## Computed densities of states near the Fermi level, crystals of space group P-6m2

The table below gives calculated densities of states near the Fermi level for 10 crystals of space group P-6m2, obtained with SCAN as implemented in VASP. The crystal structures had been relaxed beforehand with PBE+D3(BJ), not with the method used for these calculations. Please note that the mean atomic mass is fixed by the formula alone and is not one of the calculated quantities.

<table>
<tr><th>crystal</th><th>DOS within 0.2 eV of the Fermi level (states/eV per atom)</th><th>mean atomic mass (u)</th></tr>
<tr><td>BiSbSe4</td><td>0.65</td><td>108</td></tr>
<tr><td>TaSnS4</td><td>0.44</td><td>71</td></tr>
<tr><td>VInP2Cl2</td><td>0.71</td><td>50</td></tr>
<tr><td>Hg6SbP</td><td>0.46</td><td>170</td></tr>
<tr><td>VInP2I2</td><td>0.39</td><td>80</td></tr>
<tr><td>ReMoSe4</td><td>0.51</td><td>100</td></tr>
<tr><td>PtMoSe4</td><td>0.51</td><td>101</td></tr>
<tr><td>VInP2Br2</td><td>0.54</td><td>65</td></tr>
<tr><td>AlAsPN</td><td>0.62</td><td>37</td></tr>
<tr><td>NbBiSe4</td><td>0.80</td><td>103</td></tr>
</table>

Sorting by density of states near the Fermi level does not bring the values of mean atomic mass into any recognisable order. The entries VInP2Cl2 0.71 states/eV per atom, VInP2Br2 0.54 states/eV per atom, VInP2I2 0.39 states/eV per atom differ in a single element, taken from successive rows of one group. Going down the group, the density of states near the Fermi level decreases each time.